Crystals of space group I4/mmm: entropy at 298 K, elastic constant C12 and Debye temperature

This brief covers 11 crystals of space group I4/mmm. For each, it gives entropy at 298 K, elastic constant C12 and Debye temperature. The values come from PBEsol calculations run in VASP.

| crystal | entropy at 298 K (J/(K·mol of atoms)) | C12 (GPa) | elastic Debye temperature (K) |
|---|---|---|---|
| La2Bi | 51 | 34.77 | 197.79 |
| BaZn2P2 | 36 | 20.16 | 306.96 |
| SrRh2P2 | 32 | 83.84 | 326.28 |
| LaRu2As2 | 35 | 116.56 | 332.54 |
| ZrPd2Si2 | 30 | 138.45 | 376.16 |
| BaFe2P2 | 26 | 68.66 | 412.89 |
| LaRh2Si2 | 29 | 123.81 | 426.70 |
| CaRh2P2 | 27 | 93.74 | 462.00 |
| SrCo2Si2 | 26 | 69.22 | 462.57 |
| CaCu2Si2 | 28 | 30.65 | 467.81 |
| Ca2ZnN2 | 23 | 35.37 | 479.04 |

- The highest Debye temperature belongs to Ca2ZnN2, at 479.04 K. The lowest belongs to La2Bi, at 197.79 K.
- Sorting by entropy at 298 K roughly reverses the order by Debye temperature. The crystals with a higher entropy at 298 K mostly show a lower Debye temperature.
- CaCu2Si2 and BaFe2P2 form an exception. CaCu2Si2 has a higher entropy at 298 K (28 J/(K·mol of atoms) against 26 J/(K·mol of atoms)). Its Debye temperature is higher all the same (467.81 K against 412.89 K).
- Of the crystals listed, 3 contain calcium. On average, their Debye temperature is 469.62 K. For the others it is 355.24 K.